### Results for crystals of two elements: mean nearest-neighbour distance, bulk modulus, minimum optical phonon frequency and maximum zone-centre phonon frequency without LO shift

I used the unnamed code with r2SCAN to calculate the mean nearest-neighbour distance, bulk modulus, minimum optical phonon frequency and maximum zone-centre phonon frequency without LO shift for 7 crystals of two elements. The table gives the values I obtained.

| crystal | structure | mean nearest-neighbour distance (Å) | bulk modulus (GPa) | min. optical phonon at Γ (cm⁻¹) | max. phonon at Γ, no LO shift (cm⁻¹) |
|---|---|---|---|---|---|
| Ge3C5 | P-43m | 1.78 | 222 | 232 | 852.92 |
| Pt2Si | antifluorite | 2.47 | 230 | 162 | 327.93 |
| AlPt3 | Cu3Au type | 2.75 | 248 | 99 | 213.74 |
| NbAl5 | P6_322 | 2.79 | 116 | 126 | 377.53 |
| TiAl3 | Cu3Au type | 2.80 | 116 | 271 | 360.30 |
| LuAl2 | cubic Laves | 2.88 | 91 | 116 | 431.29 |
| Ba3P | P6_3/mcm | 3.14 | 10 | 43 | 255.10 |

The mean nearest-neighbour distance and the bulk modulus mostly move in opposite directions: when the mean nearest-neighbour distance is larger, the bulk modulus is usually lower. I noticed at least one case that does not fit. With 2.75 Å, the mean nearest-neighbour distance of AlPt3 is larger than the 1.78 Å of Ge3C5, but the bulk modulus of AlPt3 is higher, at 248 GPa against 222 GPa.

I found the largest mean nearest-neighbour distance for Ba3P, at 3.14 Å, while the smallest belongs to Ge3C5, at 1.78 Å. Although the mean nearest-neighbour distance of AlPt3 (2.75 Å) hardly differs from that of NbAl5 (2.79 Å), the bulk modulus is 248 GPa in one case and 116 GPa in the other.